## Results for crystals of space group Imm2 that contain carbon: lattice parameter b and formation energy

Using SIESTA with PW91, we computed the lattice parameter b and formation energy of 6 crystals of space group Imm2 that contain carbon. The table gives the values.

| crystal | b (Å) | formation energy (eV/atom) |
|---|---|---|
| HfNb2Mo2C5 | 4.48 | -0.45 |
| HfTaNb2MoC5 | 4.50 | -0.61 |
| HfTa2Nb2C5 | 4.51 | -0.77 |
| Hf2TiCN2 | 4.52 | -1.69 |
| Hf2MoCN2 | 4.52 | -1.26 |
| ZrHf2CN2 | 4.60 | -1.72 |

The lattice parameter b and the formation energy mostly moved in opposite directions: where the lattice parameter b was larger, the formation energy was usually lower. The lattice parameter b ranged from 4.48 Å for HfNb2Mo2C5 to 4.60 Å for ZrHf2CN2.